For this report I calculated the minimum direct gaps of 7 crystals of space group Pmc2_1, using SCAN in VASP, and the results are gathered in the table below. Prior to the calculations reported here, each structure was relaxed with PBE. It should be said that the mean atomic mass is taken from the formula and is not an output of the calculations.

```
crystal  minimum direct gap (eV)  mean atomic mass (u)
GaInN2                     0.622                 53.14
BiSbTe3                    0.630                142.71
BiSbSe3                    0.924                113.53
BiSbS3                     1.436                 85.38
YGaN2                      1.625                 46.66
ScGaN2                     2.869                 35.67
GaAlN2                     3.284                 31.18
```

GaAlN2 comes out with the largest minimum direct gap in the table, 3.284 eV, whilst GaInN2 has the smallest minimum direct gap, 0.622 eV. Crystals whose minimum direct gap is larger mostly turn out to have a lower mean atomic mass.

One exception concerns BiSbSe3 and GaInN2. The minimum direct gap is larger for BiSbSe3 (0.924 eV) than for GaInN2 (0.622 eV), while the mean atomic mass of BiSbSe3, at 113.53 u, is higher than that of GaInN2, at 53.14 u. Taking the 4 crystals that contain gallium on their own gives a mean minimum direct gap of 2.100 eV, while the rest of the table averages 0.997 eV.